Table of effective hole mass and Young's modulus for crystals that contain antimony

This table holds effective hole mass and Young's modulus for 14 crystals that contain antimony. The values come from r2SCAN calculations run in VASP 6.6.1.

| crystal | hole mass (mₑ) | Young's modulus (GPa) |
|---|---|---|
| MgGeSbAs (I2_12_12_1) | 0.15 | 63.6 |
| AlGaIn2Sb4 (P-4m2) | 0.07 | 69.2 |
| In4SbP3 (P-43m) | 0.09 | 78.3 |
| In6SbAsP4 (C222) | 0.10 | 79.3 |
| AlSb (zinc blende) | 0.20 | 81.3 |
| Cd2Si2SbAs3 (C2) | 0.13 | 81.7 |
| Al3GaSb2As2 (Cmm2) | 0.19 | 95.9 |
| Al4SbAs3 (P-43m) | 0.24 | 103.5 |
| Ga4SbAs3 (Pmm2) | 0.09 | 108.2 |
| AlB2Sb3 (Imm2) | 0.18 | 143.0 |
| YNiSb (half-Heusler) | 0.22 | 151.4 |
| ScPtSb (half-Heusler) | 0.21 | 156.1 |
| NbFeSb (half-Heusler) | 0.92 | 228.8 |
| B2SbAs (R3m) | 0.21 | 245.5 |

The effective hole mass ranges from 0.07 mₑ for AlGaIn2Sb4 up to 0.92 mₑ for NbFeSb. The Young's modulus and the effective hole mass tend to rise together: a higher Young's modulus usually comes with a larger effective hole mass. Compare Ga4SbAs3 with AlSb. With 108.2 GPa, Ga4SbAs3 has a higher Young's modulus than AlSb (81.3 GPa), and still its effective hole mass of 0.09 mₑ is smaller than that of AlSb, which is 0.20 mₑ.